In what follows, 10 crystals of space group I4/mcm that contain boron are compared by their density, density of states near the Fermi level and volume per atom, all calculated with PBEsol in VASP.

| crystal | density (g/cm³) | DOS within 0.2 eV of the Fermi level (states/eV per atom) | volume per atom (Å³) |
|---|---|---|---|
| Co2B | 8.52 | 1.064 | 8.36 |
| Ni2B | 8.36 | 0.604 | 8.49 |
| Mn2B | 7.86 | 0.809 | 8.50 |
| Fe2B | 7.87 | 0.834 | 8.62 |
| Cr2B | 6.97 | 0.866 | 9.12 |
| Pd2B | 10.76 | 0.390 | 11.51 |
| Mo2B | 9.38 | 0.695 | 11.96 |
| W2B | 17.23 | 0.574 | 12.16 |
| Ta2B | 15.41 | 0.472 | 13.38 |
| Nb2B | 8.11 | 0.564 | 13.42 |

Between Co2B and Nb2B lies the full spread in volume per atom, from 8.36 Å³ to 13.42 Å³. Broadly, the density of states near the Fermi level and the volume per atom move in opposite directions, with some exceptions. Against this tendency, Cr2B has a higher density of states near the Fermi level than Ni2B (0.866 states/eV per atom against 0.604 states/eV per atom) but a larger volume per atom (9.12 Å³ against 8.49 Å³). Down the series Cr2B 9.12 Å³, Mo2B 11.96 Å³, W2B 12.16 Å³, the volume per atom rises at each step.